The table below lists the formation energy and volume per atom of 16 crystals that contain titanium, all calculated with PET-MAD-S 1.6 in UPET 0.3.1.

```
crystal    structure  formation energy (eV/atom)  volume per atom (Å³)
HfTiBC        Pmc2_1                     -0.7206                 11.00
TiVCN            R3m                     -1.2366                  9.30
TiAl2       I4_1/amd                     -0.4714                 15.71
TiAl4Cu       I4/mmm                      0.0194                 18.38
Ti5Si3      P6_3/mcm                     -0.8136                 15.39
TiAlRu2      Heusler                     -0.8734                 13.87
Ti3V2N5         Immm                     -1.6779                  9.17
TiSiGe          F222                     -0.4394                 14.83
Ti3SeS2           Cm                     -1.5398                 15.65
TiMoN2         P-3m1                     -1.1519                  9.90
Ti3Al2W       P4/mmm                     -0.2973                 16.08
TiMo       CsCl type                     -0.0651                 15.84
TiAlMo2C2   P6_3/mmc                     -0.5234                 12.21
TiVGe4          F222                     -0.2616                 15.04
Ti2GaN      P6_3/mmc                     -1.3598                 12.95
ZrTi7N4         Amm2                     -1.4548                 12.77
```

In most rows, the volume per atom is larger when the formation energy is higher. This is a tendency rather than a strict rule. Compare HfTiBC and Ti3SeS2. HfTiBC has the higher formation energy, -0.7206 eV/atom against -1.5398 eV/atom. But its volume per atom, 11.00 Å³, is smaller than the 15.65 Å³ of Ti3SeS2. The formation energy ranges from -1.6779 eV/atom for Ti3V2N5 up to 0.0194 eV/atom for TiAl4Cu. The mean formation energy is -1.3762 eV/atom for the 5 crystals that contain nitrogen and -0.5442 eV/atom for those that do not.